This table reports calculated substitution energy and density of states near the Fermi level for 7 sulfur-doped crystals. The calculations used PBEsol in VASP 6.6.1.

```
crystal,crystal structure,defect,substitution energy (eV),DOS within 0.4 eV of the Fermi level (states/eV per atom)
MoB2,P6/mmm,"S-doped, cell of 24 atoms",3.53,0.344
TiMoN2,P-6m2,"S-doped, cell of 36 atoms",3.02,0.540
Hf2Ta2NbC5,C2/m,"S-doped, cell of 30 atoms",0.47,0.279
Cu2SeBr,R3m,"S-doped, cell of 28 atoms",0.23,0.561
CdSnSb2,R3m,"S-doped, cell of 28 atoms",0.01,0.301
ThBaTe4,C2/m,"S-doped, cell of 36 atoms",-0.22,0.195
CdGeAsP,R3m,"S-doped, cell of 28 atoms",-1.22,0.348
```

Within the present data, the density of states near the Fermi level gives no clear indication of the substitution energy. For S-doped MoB2 and S-doped CdGeAsP, the density of states near the Fermi level is almost the same (0.344 states/eV per atom versus 0.348 states/eV per atom), whereas the substitution energy differs distinctly (3.53 eV versus -1.22 eV). The substitution energy of S-doped MoB2, 3.53 eV, is the highest substitution energy in the set. At the other end lies S-doped CdGeAsP, with -1.22 eV.